## The band gaps of crystals of three elements

Calculations with HSE06 in VASP gave the band gaps of 12 crystals of three elements, which are collected in the table below. Before these calculations, the structures had been relaxed using r2SCAN. No calculation was needed for the mean atomic mass, which was derived from the formula of each crystal.

| crystal | mean atomic mass (u) | band gap (eV) |
|---|---|---|
| Si3Ge4Sn3 (R3m) | 73 | 0.00 |
| CsSnI3 (cubic perovskite) | 126 | 0.87 |
| MgCd3O4 (Pmmm) | 53 | 1.24 |
| Ga6As5P (P3m1) | 69 | 1.47 |
| Tl3Cu5O4 (C2) | 83 | 1.50 |
| SrPH (R3m) | 40 | 1.56 |
| HfSiC2 (R3m) | 58 | 2.05 |
| Li3Cu5O4 (C2) | 34 | 2.78 |
| AlCuO2 (P6_3/mmc) | 31 | 3.53 |
| Cd2As2O7 (C2/m) | 44 | 3.59 |
| CaSb2O6 (P-31m) | 42 | 4.74 |
| Al3InO6 (C2/m) | 29 | 5.01 |

- Of the crystals in the table, Al3InO6 had the largest band gap, at 5.01 eV, and Si3Ge4Sn3 the smallest, at 0.00 eV.
- On the whole, where the mean atomic mass was higher, the band gap was smaller.
- This tendency did not hold for Tl3Cu5O4 and MgCd3O4. Although Tl3Cu5O4 had the higher mean atomic mass (83 u against 53 u), its band gap of 1.50 eV was larger than the 1.24 eV of MgCd3O4.
- A mean band gap of 3.20 eV was found for the 7 crystals that contain oxygen, against 1.19 eV for the rest.